## Computed effective electron mass, band gap and effective hole mass for crystals that contain nitrogen

For 9 crystals that contain nitrogen, the effective electron mass, band gap and effective hole mass were calculated with r2SCAN+D3(BJ) using the unnamed code, and the results are collected below. Crystal structures were taken from earlier r2SCAN relaxations. The mean atomic mass was obtained from the formula of each crystal, not calculated.

\begin{tabular}{lrrrr}
\hline
crystal & electron mass (mₑ) & band gap (eV) & mean atomic mass (u) & hole mass (mₑ) \\
\hline
Al4Ga2As3P2N (Cm) & 0.15 & 0.36 & 46 & 0.282 \\
Na3V6N11 (P4bm) & 1.57 & 1.02 & 26 & 1.674 \\
AlGa3P2N2 (Cm) & 0.17 & 0.72 & 41 & 0.458 \\
Sc3AlGa2N6 (Cm) & 0.35 & 2.63 & 32 & 0.651 \\
Al6As3P2N (Cm) & 0.24 & 0.74 & 39 & 0.402 \\
YSc5In2N8 (R3m) & 0.49 & 1.01 & 41 & 0.441 \\
La3Ti2N3O4 (I-4m2) & 0.49 & 1.39 & 52 & 0.627 \\
La3Si2N3O4 (I-4m2) & 0.51 & 1.44 & 48 & 1.061 \\
TiGeN2O (Cc) & 2.15 & 2.97 & 33 & 1.931 \\
\hline
\end{tabular}

Across the table, a larger effective hole mass and a larger band gap generally occur together. Na3V6N11 runs against this trend: its effective hole mass is larger than that of Sc3AlGa2N6 (1.674 mₑ against 0.651 mₑ), yet its band gap is smaller (1.02 eV against 2.63 eV).